**Computed density of states near the Fermi level, Fermi velocity and mean nearest-neighbour distance for crystals that contain tellurium**

Using PBE as implemented in VASP, we obtain the density of states near the Fermi level, Fermi velocity and mean nearest-neighbour distance of 12 crystals that contain tellurium, shown in the table.

```
crystal,structure,DOS within 0.2 eV of the Fermi level (states/eV per atom),mean Fermi velocity (×10⁵ m/s),mean nearest-neighbour distance (Å)
TeSeO2,P4/mmm,0.815,3.541,2.176
LiGaTeO,P3m1,0.408,6.182,2.378
NiPdTeSe,P3m1,0.595,4.279,2.616
TiTe2,CdI2 type,0.490,3.966,2.780
InAuTe2,R3m,0.241,3.976,2.788
GaAuTeSe,P4/mmm,0.393,9.998,2.828
Cd2TeS,R-3m,0.261,4.775,2.863
MgZnTe2,R-3m,0.282,4.270,2.923
AgTe,rock salt,0.550,9.053,2.926
ZnGeTe2,P4/mmm,0.252,5.705,2.935
InCuTe2,P4/mmm,0.518,6.745,2.942
LuTe,rock salt,0.588,7.733,3.021
```

- The density of states near the Fermi level ranges from 0.241 states/eV per atom for InAuTe2 to 0.815 states/eV per atom for TeSeO2.
- We find no clear connection between the mean nearest-neighbour distance and the density of states near the Fermi level of these crystals.
- Although the mean nearest-neighbour distance of AgTe (2.926 Å) is close to that of ZnGeTe2 (2.935 Å), the two differ clearly in density of states near the Fermi level, with 0.550 states/eV per atom and 0.252 states/eV per atom.
- Averaged over the 3 crystals that contain selenium, the density of states near the Fermi level is 0.601 states/eV per atom, compared with 0.399 states/eV per atom for the rest.